# Calculated band gaps for crystals of three elements

PySCF calculations at the B3PW91 level gave the band gaps of the 9 crystals of three elements listed here. Before these calculations, each structure was relaxed with r2SCAN. No calculation enters the mean atomic mass, which follows from the formula.

```
crystal	mean atomic mass (u)	band gap (eV)
Al4As3P (Amm2)	45.5	2.602
K4CdP2 (R-3m)	47.2	1.964
BaZrO3 (cubic perovskite)	55.3	4.892
PbTiO3 (cubic perovskite)	60.6	2.965
Si2GeSn (P-4m2)	61.9	1.245
Ru4Si3Ge (R3)	70.1	1.111
Cd2TeS (P-4m2)	96.1	1.592
Cd4TeSe3 (P3m1)	101.8	1.139
Ge3SnTe4 (Pmmm)	105.9	0.481
```

- The band gap tends to be smaller where the mean atomic mass is higher.
- BaZrO3 runs against this: its mean atomic mass is higher than that of Al4As3P (55.3 u against 45.5 u), but its band gap is larger (4.892 eV against 2.602 eV).
- BaZrO3 has the largest band gap in the table (4.892 eV), and Ge3SnTe4 has the smallest (0.481 eV).